The maximum atomic spin moment and change in volume per atom of 16 point defects in crystals that contain fluorine follow. They were calculated with GPAW, using PBEsol.

```
crystal,crystal structure,defect,max. spin moment of an atom (μB),change in volume (%)
RbVF3,cubic perovskite,"W-doped, cell of 40 atoms",2.55,1.56
GaF3,R-3c,16.7% S,0.48,14.91
SrClF,P4/nmm,12.5% O,0.43,0.72
CsCdF3,cubic perovskite,"Ag-doped, cell of 35 atoms",0.50,-0.29
KIF4,I4/mcm,"Te-doped, cell of 24 atoms",0.38,-0.71
MnF2,P4_2/mnm,"Ni-doped, cell of 24 atoms",4.42,-2.38
K2AlF5,P4/mmm,"Hg-doped, cell of 32 atoms",0.31,5.45
BeF2,P3_121,16.7% Li,0.19,12.83
NaAsF6,R-3,"Mo-doped, cell of 32 atoms",0.81,6.32
AlTlF4,I4/mcm,"S-doped, cell of 24 atoms",0.32,5.31
Cs2PdF6,Fm-3m,"Au-doped, cell of 36 atoms",0.42,0.85
CsMgF3,cubic perovskite,12.5% In,0.33,3.90
K2PtF6,P-3m1,5.56% O,0.38,0.47
SnF2,P4_12_12,"Sb-doped, cell of 24 atoms",0.26,-0.13
CdPtF6,R-3,"Au-doped, cell of 32 atoms",0.48,0.24
SrF2,fluorite,"S-doped, cell of 24 atoms",0.42,5.99
```

Of all entries, GaF3 with 16.7% S has the largest change in volume per atom: 14.91 %. At the other end is Ni-doped MnF2, with −2.38 %. The maximum atomic spin moment does not predict the change in volume per atom here. No clear tendency is visible.